# Results for crystals that contain bismuth: minimum direct gaps

The following table presents the minimum direct gaps of 6 crystals that contain bismuth, as calculated with PW91 using GPAW. The crystal structures used in these calculations had previously been relaxed with rev-vdW-DF2. The mean atomic mass requires no calculation of the crystal, since it is fixed by the chemical formula.

| crystal | mean atomic mass (u) | minimum direct gap (eV) |
|---|---|---|
| Bi2SO2 (R3m) | 96.40 | 1.5 |
| Bi2TeO2 (R3m) | 115.51 | 0.5 |
| GeSnBi4Te8 (C2/m) | 146.29 | 0.5 |
| GeBi2Sb2Te7 (P-3m1) | 135.61 | 0.2 |
| TaPb2BiO6 (Pmm2) | 90.03 | 1.6 |
| Bi2SeO2 (R3m) | 105.79 | 1.3 |

Of all the entries, TaPb2BiO6 shows the largest minimum direct gap (1.6 eV), while GeBi2Sb2Te7 shows the smallest minimum direct gap (0.2 eV). In general, the minimum direct gap tends to be smaller where the mean atomic mass is higher. GeSnBi4Te8 and GeBi2Sb2Te7 do not follow the tendency. The mean atomic mass is 146.29 u for GeSnBi4Te8 and 135.61 u for GeBi2Sb2Te7, so higher for GeSnBi4Te8, while the minimum direct gap of GeSnBi4Te8 (0.5 eV) is larger than that of GeBi2Sb2Te7 (0.2 eV). For the crystals Bi2SO2 1.5 eV, Bi2SeO2 1.3 eV, Bi2TeO2 0.5 eV, related by substitution of one element down a group of the periodic table, each step brings a decrease in the minimum direct gap. The 3 crystals that contain tellurium have a mean minimum direct gap of 0.4 eV, while the remaining crystals have a mean of 1.5 eV.